Change in volume per atom, substitution energy and distance to the site's neighbours for a set of sulfur-doped crystals

The table below lists 8 sulfur-doped crystals with their change in volume per atom, substitution energy and distance to the site's neighbours, all calculated with PET-OMat-S+D3(BJ) in UPET.

| crystal | crystal structure | defect | change in volume (%) | substitution energy (eV) | mean distance to neighbours (Å) |
|---|---|---|---|---|---|
| RbK2Cl3 | I4/mmm | S-doped, cell of 30 atoms | 0.68 | 3.3 | 3.1701 |
| BeSiN2 | Pna2_1 | S-doped, cell of 64 atoms | 1.61 | 2.7 | 2.0467 |
| Na2HCl | R-3m | S-doped, −0.8% biaxial strain in the (0001) plane, cell of 28 atoms | −0.72 | 2.8 | 2.6473 |
| InSb3Te4Se2 | P1 | S-doped, cell of 30 atoms | −0.32 | 0.0 | 2.6684 |
| YIO | P4/nmm | S-doped, cell of 24 atoms | −1.83 | 1.4 | 3.6339 |
| PbBrF | P4/nmm | S-doped, cell of 24 atoms | −0.86 | 2.2 | 3.3657 |
| InSe | P6_3/mmc | S-doped, cell of 32 atoms | −0.64 | −0.2 | 2.5606 |
| KIF4 | I4/mcm | S-doped, cell of 24 atoms | −2.66 | 1.3 | 1.8135 |

The distance to the site's neighbours is largest for S-doped YIO (3.6339 Å) and smallest for S-doped KIF4 (1.8135 Å). We see no clear link between the substitution energy and the distance to the site's neighbours for these crystals.

These are neutral defects, and the energies refer to exchange of atoms with the pure elements.